The table lists the maximum atomic spin moments of 9 crystals of three elements, calculated with r2SCAN in the unnamed plane-wave code. Mean atomic masses were determined from the formulae and are not outputs of the calculations.

\begin{tabular}{lrr}
\hline
crystal & max. spin moment of an atom (μB) & mean atomic mass (u) \\
\hline
Gd3GaO6 (Cm) & 6.9 & 63.75 \\
Mn6FePd (Pm-3) & 3.8 & 61.49 \\
MnNi6Pt (P4/mmm) & 3.6 & 75.27 \\
Nb5Mn5Si6 (P31m) & 3.6 & 56.73 \\
NaCrSe2 (R-3m) & 3.0 & 58.23 \\
CoAs2O6 (P-31m) & 2.7 & 33.86 \\
ZrVN2 (P-3m1) & 1.2 & 42.55 \\
CuGeO3 (R-3) & 0.7 & 36.83 \\
Ni2Cu2N (P4/mmm) & 0.6 & 51.70 \\
\hline
\end{tabular}

At the ends of the range of the maximum atomic spin moment stand Gd3GaO6 (6.9 μB) and Ni2Cu2N (0.6 μB). The maximum atomic spin moment and the mean atomic mass tend to rise together, with a larger maximum atomic spin moment usually accompanied by a higher mean atomic mass. One departure from this is found for CoAs2O6 compared with Ni2Cu2N. The maximum atomic spin moment is larger for CoAs2O6 (2.7 μB against 0.6 μB), but the mean atomic mass is lower (33.86 u against 51.70 u).